We calculated density and volume per atom for 15 crystals of space group Cm that contain oxygen with PET-OMAD-S, running UPET. The values follow. Mean atomic masses come from the formulas, not from the calculations.

```
crystal       density (g/cm³)  mean atomic mass (u)  volume per atom (Å³)
ZrTiSnPb3O9              8.36                  68.2                13.544
LuAlGaInO6               7.11                  48.2                11.261
Zn2CdO3                  6.15                  48.5                13.098
Zn3CdO4                  6.04                  46.6                12.797
Ga3InO6                  5.98                  42.0                11.661
LaY5O9                   5.75                  48.5                13.997
ScGa3O6                  5.50                  35.0                10.568
Mg2In2CdSiO8             5.42                  39.1                11.960
ZrHfTi2O8                5.20                  41.1                13.134
MgZn4O5                  5.14                  36.6                11.820
MgZn2O3                  4.74                  33.8                11.845
Zr2TiGeO8                4.56                  35.9                13.069
Sc3AlO6                  3.84                  25.8                11.146
Mg2GeSe2O2               3.69                  44.5                19.988
Ca5CdO6                  3.56                  34.1                15.886
```

Where the mean atomic mass is higher, the density is mostly higher too. An exception is Mg2GeSe2O2. Its mean atomic mass, 44.5 u, is higher than that of ScGa3O6, 35.0 u, but its density, 3.69 g/cm³, is lower than the 5.50 g/cm³ of ScGa3O6. Mg2GeSe2O2 is less dense than ScGa3O6 despite heavier atoms. Its atoms take up more room, at 19.988 Å³ against 10.568 Å³ per atom, and that accounts for the difference.